## Results for crystals that contain phosphorus: minimum direct gaps

For 15 crystals that contain phosphorus, the minimum direct gaps were computed at the PBE+D3 level with GPAW. The table gives the results. The crystal structures had been relaxed with PBEsol before these calculations. The mean atomic mass column is computed from the chemical formula alone.

| crystal | mean atomic mass (u) | minimum direct gap (eV) |
|---|---|---|
| Ga2In2AsP3 (Pmm2) | 67 | 0.6 |
| GaIn2P3 (P3m1) | 65 | 0.7 |
| Ga3As2P (Imm2) | 65 | 1.0 |
| GaInP2 (P3m1) | 62 | 0.7 |
| Ag3PS4 (Pmn2_1) | 60 | 1.1 |
| Al2Ga2As3P (Cm) | 56 | 1.1 |
| Ga5AsP4 (Cm) | 55 | 1.6 |
| Cu4PbP10 (R3m) | 51 | 0.9 |
| AlGaInP3 (P3m1) | 51 | 1.2 |
| GaInBP3 (P3m1) | 48 | 0.2 |
| Al4Ga4AsP7 (P3m1) | 42 | 1.3 |
| Al5GaP6 (P31m) | 33 | 2.2 |
| AlP (wurtzite) | 29 | 2.4 |
| Mg4PNCl2 (I-4m2) | 27 | 1.8 |
| Li3PS4 (Pmn2_1) | 23 | 2.8 |

The minimum direct gap and the mean atomic mass tend to move in opposite directions. Where the minimum direct gap is larger, the mean atomic mass is mostly lower. Compare Ga3As2P and GaInBP3: the minimum direct gap is 1.0 eV for Ga3As2P and 0.2 eV for GaInBP3, while the mean atomic mass is 65 u and 48 u. Against the tendency, the mean atomic mass of Ga3As2P is higher.

Another exception appears for Ag3PS4 and Cu4PbP10. The minimum direct gap of Ag3PS4 is larger (1.1 eV against 0.9 eV), while its mean atomic mass of 60 u is higher than the 51 u of Cu4PbP10. The minimum direct gap spans from 0.2 eV for GaInBP3 to 2.8 eV for Li3PS4. Crystals that contain indium (5 in the table) reach a mean minimum direct gap of 0.7 eV, compared with 1.6 eV for the rest.